# Record of maximum zone-centre phonon frequency without LO shift, volume per atom, minimum optical phonon frequency and formation energy for crystals that contain nitrogen

Below: maximum zone-centre phonon frequency without LO shift, volume per atom, minimum optical phonon frequency and formation energy for 13 crystals that contain nitrogen, as calculated with PBEsol in the unnamed plane-wave code.

| crystal | structure | max. phonon at Γ, no LO shift (cm⁻¹) | volume per atom (Å³) | min. optical phonon at Γ (cm⁻¹) | formation energy (eV/atom) |
|---|---|---|---|---|---|
| ScGa2B3N6 | Cm | 1059 | 8.868 | 76.83 | -0.702 |
| Sc2AlInN4 | R-3m | 673 | 10.803 | 117.96 | -1.235 |
| SnN3 | R-3m | 996 | 10.925 | 110.08 | 0.716 |
| Sn2SN2 | P6_3/mmc | 571 | 14.898 | -35.77 | 0.120 |
| HfW2N | Cmmm | 618 | 14.353 | 90.59 | -0.396 |
| Ti2VCN2 | I4mm | 668 | 9.182 | 213.51 | -1.372 |
| AlAsN2 | P3m1 | 843 | 13.585 | -39.97 | -0.270 |
| ZrTiW2N2 | Amm2 | 727 | 12.925 | -50.53 | -0.788 |
| Sc3In2N5 | C2/m | 579 | 11.713 | 113.34 | -1.132 |
| ZrVN2 | P-3m1 | 575 | 10.284 | 183.86 | -1.235 |
| InBSbN | P3m1 | 852 | 17.073 | 64.05 | 0.128 |
| AlN | R3m | 844 | 10.479 | 136.23 | -1.459 |
| AlGa2In3N6 | P3m1 | 743 | 13.233 | 51.25 | -0.342 |

A larger volume per atom tended to go with a lower minimum optical phonon frequency in this table. Against this tendency, the minimum optical phonon frequency of Sc2AlInN4 (117.96 cm⁻¹) was higher than that of ScGa2B3N6 (76.83 cm⁻¹), even though Sc2AlInN4 had the larger volume per atom (10.803 Å³ against 8.868 Å³). The highest minimum optical phonon frequency in the table was found for Ti2VCN2, at 213.51 cm⁻¹. The lowest minimum optical phonon frequency was that of ZrTiW2N2, at -50.53 cm⁻¹. Imaginary phonon frequencies were entered in the table as negative numbers. Any such entry showed that the structure was not stable in this form.